**Calculated defect formation energy and maximum gap near the Fermi level of oxygen vacancies**

This table collects the defect formation energy and maximum gap near the Fermi level of 14 oxygen vacancies. The values come from PBE calculations carried out in Quantum ESPRESSO 7.5.

```
crystal    crystal structure                                               defect  defect formation energy (eV)  max. gap near the Fermi level (eV)
LaYO3                     Cm            O vacancy (site 7 of 9), cell of 29 atoms                         6.433                               2.709
Li2TaNbO6                 R3            O vacancy (site 1 of 2), cell of 39 atoms                         6.133                               3.030
TaNbO5                P2_1/m            O vacancy (site 3 of 4), cell of 27 atoms                         5.629                               1.479
HfTiO4                P2_1/m            O vacancy (2-fold site), cell of 23 atoms                         5.609                               2.848
Li3VO4                Pmn2_1            O vacancy (site 3 of 3), cell of 31 atoms                         5.500                               2.914
ScNbO4                Pmc2_1            O vacancy (site 2 of 4), cell of 23 atoms                         5.136                               2.778
ZrTi3O8                   P1            O vacancy (site 6 of 8), cell of 23 atoms                         4.888                               2.307
Mg3Zn2O5                C2/m  O vacancy (next to 2 Mg and 4 Zn), cell of 29 atoms                         4.654                               1.899
Ba3ZrSnO7               I4mm           O vacancy (next to 1 Sn), cell of 23 atoms                         4.316                               1.021
Zn3AlGaO6                R3m            O vacancy (site 6 of 6), cell of 32 atoms                         4.261                               1.538
MgZnO2                  P3m1            O vacancy (site 6 of 6), cell of 35 atoms                         4.220                               1.346
MgZn2O3                   Cm            O vacancy (site 2 of 6), cell of 23 atoms                         4.056                               1.354
InGaZnO4                 R3m  O vacancy (next to 3 In and 1 Zn), cell of 27 atoms                         3.983                               0.894
SnSiO4                  Cmmm            O vacancy (3-fold site), cell of 23 atoms                         3.505                               2.110
```

The maximum gap near the Fermi level and the defect formation energy broadly increase together across the table. An exception is the O vacancy in SnSiO4. With a larger maximum gap near the Fermi level than the O vacancy in Ba3ZrSnO7 (2.110 eV and 1.021 eV), it has the lower defect formation energy (3.505 eV and 4.316 eV). The O vacancy in ZrTi3O8 and the O vacancy in TaNbO5 form a further exception. Although the O vacancy in ZrTi3O8 has a larger maximum gap near the Fermi level (2.307 eV, compared with 1.479 eV for the O vacancy in TaNbO5), its defect formation energy is lower: 4.888 eV, compared with 5.629 eV. At the two ends of the range in maximum gap near the Fermi level stand the O vacancy in Li2TaNbO6, with 3.030 eV, and the O vacancy in InGaZnO4, with 0.894 eV.